Calculated values of effective electron mass, Young's modulus, effective hole mass and Poisson's ratio are tabulated for 10 crystals that contain sulfur. The method is PBEsol and the unnamed program.

```json
[
  {"crystal": "YS2 (C2/m)", "electron mass (mₑ)": 0.4, "Young's modulus (GPa)": 80.45, "hole mass (mₑ)": 1.065, "Poisson's ratio": 0.3259},
  {"crystal": "Al2CuAuS4 (I-4)", "electron mass (mₑ)": 0.2, "Young's modulus (GPa)": 63.11, "hole mass (mₑ)": 0.702, "Poisson's ratio": 0.3807},
  {"crystal": "Y4Cu4SeS3O4 (I4mm)", "electron mass (mₑ)": 0.3, "Young's modulus (GPa)": 114.29, "hole mass (mₑ)": 0.679, "Poisson's ratio": 0.3074},
  {"crystal": "YScAg2S4 (Cmm2)", "electron mass (mₑ)": 1.2, "Young's modulus (GPa)": 92.51, "hole mass (mₑ)": 0.569, "Poisson's ratio": 0.2947},
  {"crystal": "MgZn4S5 (Imm2)", "electron mass (mₑ)": 0.2, "Young's modulus (GPa)": 78.89, "hole mass (mₑ)": 0.409, "Poisson's ratio": 0.3220},
  {"crystal": "Mg2SeS (R-3m)", "electron mass (mₑ)": 0.3, "Young's modulus (GPa)": 119.11, "hole mass (mₑ)": 0.399, "Poisson's ratio": 0.2200},
  {"crystal": "ZnCu2SiSe2S2 (C2)", "electron mass (mₑ)": 0.1, "Young's modulus (GPa)": 88.60, "hole mass (mₑ)": 0.351, "Poisson's ratio": 0.3208},
  {"crystal": "Ga2CuPS2 (I-4m2)", "electron mass (mₑ)": 0.1, "Young's modulus (GPa)": 107.24, "hole mass (mₑ)": 0.268, "Poisson's ratio": 0.2929},
  {"crystal": "ZnCdHgS3 (Imm2)", "electron mass (mₑ)": 0.1, "Young's modulus (GPa)": 56.57, "hole mass (mₑ)": 0.213, "Poisson's ratio": 0.3574},
  {"crystal": "Zn2Cd4Te3S3 (C2)", "electron mass (mₑ)": 0.1, "Young's modulus (GPa)": 49.35, "hole mass (mₑ)": 0.185, "Poisson's ratio": 0.3444}
]
```

The extremes of Young's modulus are Mg2SeS with 119.11 GPa and Zn2Cd4Te3S3 with 49.35 GPa. Where the Poisson's ratio is higher, the Young's modulus is mostly lower. Al2CuAuS4 and Zn2Cd4Te3S3 go against this: Al2CuAuS4 has the higher Poisson's ratio (0.3807 against 0.3444), yet its Young's modulus is higher (63.11 GPa against 49.35 GPa). The 3 crystals that contain selenium have a mean Young's modulus of 107.33 GPa. The others average 75.45 GPa.